With Quantum ESPRESSO, the minimum direct gaps were computed at the rSCAN level for 12 crystals of three elements, which are collected in the following table. The geometries are those obtained from an earlier relaxation with PBEsol. Unlike the other columns, the mean atomic mass is determined by the composition alone and does not come from the calculations.

```json
[
  {"crystal": "ZnCdO2", "structure": "P3m1", "minimum direct gap (eV)": 0.20, "mean atomic mass (u)": 52.4},
  {"crystal": "CaCd2P2", "structure": "P-3m1", "minimum direct gap (eV)": 1.27, "mean atomic mass (u)": 65.4},
  {"crystal": "TiMnO3", "structure": "R-3", "minimum direct gap (eV)": 2.00, "mean atomic mass (u)": 30.2},
  {"crystal": "BaTiO3", "structure": "cubic perovskite", "minimum direct gap (eV)": 2.43, "mean atomic mass (u)": 46.6},
  {"crystal": "MgZnO2", "structure": "P-4m2", "minimum direct gap (eV)": 2.51, "mean atomic mass (u)": 30.4},
  {"crystal": "RbAgCl2", "structure": "P4/mmm", "minimum direct gap (eV)": 2.92, "mean atomic mass (u)": 66.1},
  {"crystal": "BaTiO3", "structure": "R3m", "minimum direct gap (eV)": 3.18, "mean atomic mass (u)": 46.6},
  {"crystal": "LiNbO3", "structure": "Pna2_1", "minimum direct gap (eV)": 3.60, "mean atomic mass (u)": 29.6},
  {"crystal": "NaAgCl2", "structure": "P4/mmm", "minimum direct gap (eV)": 3.98, "mean atomic mass (u)": 50.4},
  {"crystal": "SrSi6N8", "structure": "Imm2", "minimum direct gap (eV)": 4.09, "mean atomic mass (u)": 24.5},
  {"crystal": "Li2ICl", "structure": "P3m1", "minimum direct gap (eV)": 4.53, "mean atomic mass (u)": 44.1},
  {"crystal": "CsSrI3", "structure": "Cm", "minimum direct gap (eV)": 4.55, "mean atomic mass (u)": 120.2}
]
```

The minimum direct gap ranges from 0.20 eV for ZnCdO2 to 4.55 eV for CsSrI3. The minimum direct gap and the mean atomic mass appear to be unrelated for the crystals listed here.

Averaged over the 6 crystals that contain oxygen, the minimum direct gap is 2.32 eV. For the other crystals the average is 3.56 eV. Li2ICl and CsSrI3 have nearly the same minimum direct gap (4.53 eV and 4.55 eV), but clearly different values of the mean atomic mass (44.1 u and 120.2 u).